The values in this table are calculated net spin moment per atom and volume per atom for 7 crystals of space group Pmmm, obtained with PBE+U as implemented in VASP.

```
crystal	net moment per atom (μB)	volume per atom (Å³)
Gd3Pd4As2P2	1.967	19.25
Ba2LaMn3O7	1.071	15.27
CsSc2VF10	0.000	15.16
Sr2LaMn3O7	1.029	14.50
Ca2LaMn3O7	0.000	13.86
GdYNi10	0.321	13.61
Sr3MgNi4O8	0.000	13.05
```

Where the volume per atom is larger, the net spin moment per atom is mostly larger too. Compare CsSc2VF10 and GdYNi10: the volume per atom is 15.16 Å³ for CsSc2VF10 and 13.61 Å³ for GdYNi10, while the net spin moment per atom is 0.000 μB and 0.321 μB. So the crystal with the larger volume per atom here has the smaller net spin moment per atom. Replacing one element with the next heavier one of its group raises the volume per atom each time: Ca2LaMn3O7 13.86 Å³, Sr2LaMn3O7 14.50 Å³, Ba2LaMn3O7 15.27 Å³.